### Calculated density and band gap of crystals of space group Pmn2_1

For 8 crystals of space group Pmn2_1, the table gives the density and band gap as calculated with r2SCAN in the unnamed code.

| crystal | density (g/cm³) | band gap (eV) |
|---|---|---|
| MgCu2SiS4 | 3.43 | 2.2 |
| Si2SnC | 4.35 | 0.5 |
| TiGeO4 | 5.18 | 2.1 |
| CoAgSi2 | 6.22 | 0.0 |
| CaBi2O6 | 7.11 | 0.7 |
| HfNiSi2 | 8.75 | 0.0 |
| IrGeP | 10.29 | 0.2 |
| NiPtSiGe | 10.30 | 0.0 |

The crystals with a higher density mostly have a smaller band gap. Compared with CoAgSi2, IrGeP has the higher density (10.29 g/cm³ against 6.22 g/cm³), yet its band gap is larger, at 0.2 eV against 0.0 eV.